The following table gathers calculated band gap, mean nearest-neighbour distance, formation energy and density for 18 crystals of space group Cm that contain selenium. The calculations were performed in VASP 6.6.1 at the LDA level.

| crystal | band gap (eV) | mean nearest-neighbour distance (Å) | formation energy (eV/atom) | density (g/cm³) |
|---|---|---|---|---|
| Be6TeSe5 | 2.124 | 2.217 | −0.7248 | 4.605 |
| Be6Te5Se | 1.763 | 2.325 | −0.4181 | 5.151 |
| Al2GaInSe6 | 1.239 | 2.414 | −0.6006 | 4.447 |
| Cd3PbSe4 | 0.908 | 2.633 | −0.4466 | 6.515 |
| ZnCd3Se4 | 0.507 | 2.513 | −0.5576 | 5.768 |
| Cd6TeSe2S3 | 0.235 | 2.541 | −0.5514 | 5.510 |
| LiPSe2 | 0.192 | 2.349 | −0.5345 | 4.363 |
| GaIn3Te2Se2 | 0.152 | 2.617 | −0.3548 | 5.715 |
| CrPdSeO | 0.000 | 2.059 | −0.7566 | 7.799 |
| Pt2TeSeS2 | 0.000 | 2.454 | −0.4535 | 9.521 |
| Hg7Te5Se2 | 0.000 | 2.715 | −0.1493 | 8.164 |
| ZnHg3Te2Se2 | 0.000 | 2.588 | −0.2289 | 7.718 |
| MnPdSeO | 0.000 | 2.050 | −0.6716 | 7.778 |
| Ga5SbTe5Se4 | 0.000 | 2.557 | −0.2550 | 6.049 |
| HfSnSeS3 | 0.000 | 2.548 | −0.9856 | 5.874 |
| Ge2Sb2Se5 | 0.000 | 2.666 | −0.2081 | 5.883 |
| Ge2Sb2Se2S3 | 0.000 | 2.567 | −0.2707 | 5.178 |
| Ba2Sn2Te3Se3 | 0.000 | 2.865 | −0.7986 | 5.724 |

Of the crystals in the table, Pt2TeSeS2 has the highest density, at 9.521 g/cm³, and LiPSe2 the lowest, at 4.363 g/cm³. On the whole, crystals with a larger band gap have a lower density, though the tendency is not without exceptions. Compare Cd3PbSe4 with Ge2Sb2Se2S3: the band gap is larger for Cd3PbSe4 (0.908 eV, against 0.000 eV), whereas the density is higher (6.515 g/cm³, against 5.178 g/cm³).